# Computed layer spacing, electron affinity and minimum direct gap for sheets that contain selenium

Table 1 lists the layer spacing, electron affinity and minimum direct gap of 11 sheets that contain selenium, calculated at the LDA level with CP2K 2026.2.

| crystal | form | layer spacing (Å) | electron affinity (eV) | minimum direct gap (eV) |
|---|---|---|---|---|
| AlSe | 2 layers | 5.40 | 3.58 | 2.4 |
| SnSe2 | 4 layers | 5.89 | 5.46 | 0.9 |
| ZrSe2 | 2 layers | 6.00 | 5.43 | 1.0 |
| MoSe2 | 2 layers | 6.37 | 4.02 | 1.5 |
| InSe | parallel, Se over a hollow | 8.23 | 4.70 | 1.1 |
| Al2TeSe | 2 layers | 8.58 | 3.99 | 1.8 |
| Bi2Se2S | 3 layers | 9.21 | 5.28 | 0.3 |
| InBiSe3 | 2 layers | 9.23 | 5.35 | 0.4 |
| Bi2Se3 | parallel, Se over a deeper Se | 9.32 | 5.26 | 0.5 |
| Bi2TeSe2 | 3 layers | 9.49 | 5.01 | 0.5 |
| Bi2Te2Se | 2 layers | 9.91 | 4.81 | 0.6 |

- Among the crystals listed, the largest minimum direct gap is found for AlSe, at 2.4 eV, while Bi2Se2S has the smallest, at 0.3 eV.
- A larger minimum direct gap mostly goes together with a smaller electron affinity.
- For ZrSe2 and Bi2TeSe2, the trend does not hold: the minimum direct gap is 1.0 eV for ZrSe2 and 0.5 eV for Bi2TeSe2, whereas the electron affinity is 5.43 eV and 5.01 eV, respectively, so the electron affinity of ZrSe2 is larger.
- In SnSe2 and Bi2Se2S we find one more exception: SnSe2 has the larger minimum direct gap (0.9 eV vs. 0.3 eV), while its electron affinity is larger (5.46 eV vs. 5.28 eV).
- Averaged over the 5 crystals that contain bismuth, the minimum direct gap is 0.5 eV. The remaining ones average 1.4 eV.